# Band gap and effective electron mass in a set of crystals that contain nitrogen

The table below lists the band gap and effective electron mass of 9 crystals that contain nitrogen, as calculated with PBE in CP2K 2026.2. The geometries entering these calculations come from an earlier relaxation with PBEsol.

```
crystal      structure  band gap (eV)  electron mass (mₑ)
ScN           P6_3/mmc          0.413               0.349
Sn3N4            I-43d          0.519               0.142
Y4InN5            R-3m          0.682               0.309
Ge5SnN8             Pm          1.700               0.227
GaAlN2              Pm          1.799               0.286
YAlGa2N4          P3m1          1.966               0.226
SiGe5N8           R-3m          2.198               0.386
SiGe5N8            I-4          2.304               0.261
Sc2Al3Ga3N8         Pm          2.862               0.272
```

The band gap is largest for Sc2Al3Ga3N8, at 2.862 eV, and smallest for ScN, at 0.413 eV. No clear connection between the band gap and the effective electron mass can be seen among these crystals. For the 3 crystals that contain gallium, the band gap averages 2.209 eV, against 1.303 eV for the other crystals.